Calculated Young's modulus, density and elastic constant C11 of crystals of space group P4/mmm

The table below covers 6 crystals of space group P4/mmm. For each one it gives the Young's modulus, density and elastic constant C11 as I computed them with r2SCAN+rVV10 in VASP 6.6.1.

```
crystal,Young's modulus (GPa),density (g/cm³),C11 (GPa)
HgPbTe2,46.5,8.84,70.19
BaPbBi2,46.6,9.49,56.14
MgSnSe2,88.1,5.22,106.36
BaScO2F,204.7,5.39,263.33
MgSnTe2,75.2,5.67,89.75
BaGaO2F,222.8,6.71,260.30
```

- The density ranges from 5.22 g/cm³ for MgSnSe2 up to 9.49 g/cm³ for BaPbBi2.
- The density and the elastic constant C11 run against each other fairly well: a higher density mostly means a lower elastic constant C11, with some exceptions.
- I'd point to BaScO2F and MgSnSe2 as one exception. The density is 5.39 g/cm³ for BaScO2F and 5.22 g/cm³ for MgSnSe2, while the elastic constant C11 is 263.33 GPa for BaScO2F and 106.36 GPa for MgSnSe2, so the elastic constant C11 of BaScO2F is higher despite its higher density.